## Estimated Vickers hardness, band gap and Debye temperature for a set of crystals of space group P3m1

Calculations with LDA in CP2K give the estimated Vickers hardness, band gap and Debye temperature for each of the 10 crystals of space group P3m1 in the table.

| crystal | estimated Vickers hardness (GPa) | band gap (eV) | elastic Debye temperature (K) |
|---|---|---|---|
| Al4As3P | 6.48 | 1.617 | 417.1 |
| Al2GaIn3P6 | 6.15 | 0.752 | 373.5 |
| Al3SbAsP | 6.05 | 0.518 | 383.3 |
| Al2GaSb2P | 5.61 | 0.178 | 328.9 |
| Al3Sb2As | 5.25 | 0.545 | 320.1 |
| Al2GaSb3 | 4.98 | 0.606 | 284.9 |
| GaIn2As3 | 4.77 | 0.000 | 266.2 |
| Al2InSbAs2 | 4.69 | 0.000 | 288.2 |
| In3AsPN | 4.33 | 0.000 | 264.5 |
| AlIn2Sb2As | 3.96 | 0.000 | 237.2 |

The estimated Vickers hardness ranges from 3.96 GPa for AlIn2Sb2As to 6.48 GPa for Al4As3P. As a tendency, a higher Debye temperature goes with a higher estimated Vickers hardness. A few crystals may depart from it. Compare Al3SbAsP with Al2GaIn3P6: the Debye temperature is higher for Al3SbAsP (383.3 K) than for Al2GaIn3P6 (373.5 K), while the estimated Vickers hardness of Al3SbAsP (6.05 GPa) is lower than that of Al2GaIn3P6 (6.15 GPa). This is an exception to the tendency. If we take only the 5 crystals that contain phosphorus, the mean estimated Vickers hardness is 5.72 GPa. The crystals outside this group give a mean of 4.73 GPa.